Here 10 crystals that contain tantalum are listed with entropy at 298 K and shear modulus. These values were calculated in UPET with PET-OMAD-S.

| crystal | entropy at 298 K (J/(K·mol of atoms)) | shear modulus (GPa) |
|---|---|---|
| Ti3TaC4 (Pm-3m) | 14.48 | 173 |
| HfTaC2 (R-3m) | 20.29 | 171 |
| TaC (WC type) | 21.76 | 129 |
| TaNbP2 (Pc) | 24.00 | 101 |
| Ta3Sb (Pm-3n) | 37.15 | 91 |
| TiTaAl6 (Cmmm) | 23.85 | 88 |
| TaMo2 (I4/mmm) | 30.81 | 84 |
| TiTaRuW (F-43m) | 31.93 | 81 |
| TaMo (P4/nmm) | 33.09 | 69 |
| TiTaAl2 (Pmmm) | 26.14 | 68 |

The shear modulus is highest for Ti3TaC4 (173 GPa). It is lowest for TiTaAl2 (68 GPa). In most pairs of crystals, the one with the higher entropy at 298 K has the lower shear modulus.

Compare Ta3Sb with TiTaAl2. The entropy at 298 K of Ta3Sb is higher: 37.15 J/(K·mol of atoms) against 26.14 J/(K·mol of atoms). The shear modulus of Ta3Sb is higher: 91 GPa against 68 GPa. Crystals that contain carbon number 3. Their shear modulus averages 158 GPa. The rest average 83 GPa.